The table below lists the density and volume per atom of 8 crystals that contain ruthenium, as calculated with PBEsol in GPAW 26.7.0.

| crystal | structure | density (g/cm³) | volume per atom (Å³) |
|---|---|---|---|
| RhRu | P-3m1 | 12.5 | 13.5 |
| AlRu | R-3m | 7.7 | 13.8 |
| NiRu3Si8 | Pm-3m | 5.6 | 14.4 |
| TaRuSi | Ima2 | 11.9 | 14.4 |
| ZrRu3 | Cu3Au type | 11.0 | 14.9 |
| Ru4Ge3Pb | R3 | 11.3 | 15.2 |
| YAl8Ru4 | I4/mmm | 5.8 | 15.6 |
| RuOs3GeSn3 | P1 | 13.9 | 16.4 |

Knowing the density of a crystal in this table tells us little about its volume per atom. The density of a crystal is its mean atomic mass divided by its volume per atom. With the mass in u and the volume in Å³, multiplying by 1.6605 gives the density in g/cm³. Of all the crystals listed, RuOs3GeSn3 has the largest volume per atom (16.4 Å³) and RhRu the smallest (13.5 Å³).